Calculated Young's modulus, volume per atom and longitudinal speed of sound for crystals of three elements

The data cover 7 crystals of three elements. For each one the table gives the Young's modulus, volume per atom and longitudinal speed of sound. We calculated them with PET-OMat-S, using UPET.

| crystal | structure | Young's modulus (GPa) | volume per atom (Å³) | longitudinal speed of sound (km/s) |
|---|---|---|---|---|
| TiAl2Ag | R3m | 96.37 | 16.8 | 5.2 |
| TaRuN2 | P-3m1 | 264.76 | 10.4 | 5.8 |
| VZnNi | Imm2 | 137.98 | 12.5 | 5.4 |
| InB4P5 | Cm | 226.94 | 13.9 | 8.2 |
| BeAlCo2 | Heusler | 270.59 | 10.3 | 7.3 |
| RuMoSi | half-Heusler | 209.47 | 16.3 | 6.5 |
| Zn2PbN2 | P2/m | 101.03 | 15.5 | 3.8 |

In most cases, the volume per atom is smaller where the Young's modulus is higher. This is a tendency, not a rule. Compare InB4P5 and VZnNi. InB4P5 has the higher Young's modulus, 226.94 GPa against 137.98 GPa. But its volume per atom is larger, 13.9 Å³ against 12.5 Å³. The highest Young's modulus belongs to BeAlCo2 (270.59 GPa). The lowest Young's modulus belongs to TiAl2Ag (96.37 GPa).